The density of states near the Fermi level and distance to the site's neighbours of point defects in crystals that contain zirconium from calculation

Calculations with the unnamed code at the rVV10 level supply the density of states near the Fermi level and distance to the site's neighbours of the 10 point defects in crystals that contain zirconium assembled in the table.

| crystal | crystal structure | defect | DOS within 0.4 eV of the Fermi level (states/eV per atom) | mean distance to neighbours (Å) |
|---|---|---|---|---|
| Zr2HfTe2Se2S2 | C2 | Sb-doped, cell of 27 atoms | 0.2 | 2.883 |
| ZrSe3 | P2_1/m | 4.17% Bi | 0.3 | 3.143 |
| Zr3PtTe4S4 | Pm | As-doped, cell of 24 atoms | 0.3 | 2.685 |
| ZrPtTeS3 | P3m1 | 3.7% As | 0.3 | 2.546 |
| ZrMoSe4 | P-6m2 | Sb-doped, cell of 24 atoms | 0.3 | 3.092 |
| Zr2TiSe4S2 | P3m1 | Nb-doped, cell of 36 atoms | 0.4 | 2.649 |
| ZrSnTe4 | P-3m1 | Al-doped, cell of 24 atoms | 0.5 | 2.836 |
| Zr3TiTe7Se | P3m1 | I-doped, cell of 36 atoms | 0.5 | 3.032 |
| ZrWTe2S2 | P-6m2 | Se-doped, cell of 24 atoms | 0.5 | 2.586 |
| Zr2TiWTe8 | P-1 | Sc-doped, cell of 36 atoms | 0.6 | 2.893 |

Of the crystals in the table, ZrSe3 with 4.17% Bi has the largest distance to the site's neighbours, at 3.143 Å, while ZrPtTeS3 with 3.7% As has the smallest, at 2.546 Å. The distances to the site's neighbours do not follow the densities of states near the Fermi level in any recognisable way across these crystals. The 5 crystals that contain sulfur have a mean distance to the site's neighbours of 2.670 Å, compared with 2.999 Å for the remainder.